Calculations with PET-OMAD-S in UPET gave the Young's modulus, transverse speed of sound and Poisson's ratio of 9 crystals of space group P6/mmm, which are listed in the table.

\begin{tabular}{lrrr}
\hline
crystal & Young's modulus (GPa) & transverse speed of sound (km/s) & Poisson's ratio \\
\hline
WSe3 & 71.96 & 2.222 & 0.3102 \\
WS3 & 98.11 & 2.977 & 0.2856 \\
CdCu5 & 125.21 & 2.316 & 0.3270 \\
YRu3B2 & 255.42 & 3.304 & 0.3115 \\
WMoO6 & 264.36 & 4.522 & 0.2421 \\
WO3 & 275.67 & 4.169 & 0.2401 \\
YB2 & 321.48 & 5.195 & 0.1518 \\
NbMoB4 & 433.18 & 4.923 & 0.2297 \\
VB2 & 550.43 & 6.683 & 0.1756 \\
\hline
\end{tabular}

Crystals with a higher Young's modulus mostly had a higher transverse speed of sound as well. CdCu5 (Young's modulus 125.21 GPa, transverse speed of sound 2.316 km/s) and WS3 (Young's modulus 98.11 GPa, transverse speed of sound 2.977 km/s) did not fit: the crystal with the higher Young's modulus had the lower transverse speed of sound. Averaged over the 4 crystals that contain boron, the Young's modulus was 390.13 GPa, against 167.06 GPa for the rest.